**Crystals that contain gallium and their calculated mean nearest-neighbour distance and band gap**

In a series of unnamed-code calculations with PBEsol, the mean nearest-neighbour distance and band gap were determined for 12 crystals that contain gallium, and the table summarizes the outcome.

<table>
<tr><th>crystal</th><th>structure</th><th>mean nearest-neighbour distance (Å)</th><th>band gap (eV)</th></tr>
<tr><td>GaIn</td><td>Cmmm</td><td>3.0225</td><td>0.00</td></tr>
<tr><td>AlGa</td><td>Cmcm</td><td>2.6951</td><td>0.00</td></tr>
<tr><td>GaAlSb2</td><td>P3m1</td><td>2.6526</td><td>0.24</td></tr>
<tr><td>Ga4Sb3As</td><td>Cm</td><td>2.5543</td><td>0.00</td></tr>
<tr><td>Ga2SbAs</td><td>Cm</td><td>2.5081</td><td>0.00</td></tr>
<tr><td>Ga4SbAs3</td><td>Cm</td><td>2.4750</td><td>0.00</td></tr>
<tr><td>GaAlAs2</td><td>P3m1</td><td>2.4510</td><td>0.81</td></tr>
<tr><td>Ga2AsP</td><td>Cm</td><td>2.3787</td><td>1.06</td></tr>
<tr><td>GaAlP2</td><td>P3m1</td><td>2.3594</td><td>1.47</td></tr>
<tr><td>Mg2AlGa3O8</td><td>Cm</td><td>1.9127</td><td>2.80</td></tr>
<tr><td>LiGaO2</td><td>R3m</td><td>1.8359</td><td>0.87</td></tr>
<tr><td>ScGaB2O6</td><td>R-3</td><td>1.5163</td><td>4.48</td></tr>
</table>

As a rule, though not without exceptions, the crystals with a larger mean nearest-neighbour distance are those with a smaller band gap. An exception to the trend appears when GaAlSb2 is compared with Ga4SbAs3. The mean nearest-neighbour distance of GaAlSb2, 2.6526 Å, is larger than that of Ga4SbAs3, 2.4750 Å, and still its band gap is larger, 0.24 eV against 0.00 eV. When one element is exchanged for the next one down its group, as in GaAlP2 2.3594 Å, GaAlAs2 2.4510 Å, GaAlSb2 2.6526 Å, the mean nearest-neighbour distance increases at each step. The calculated mean nearest-neighbour distance reaches its largest value for GaIn, namely 3.0225 Å, and its smallest for ScGaB2O6, namely 1.5163 Å.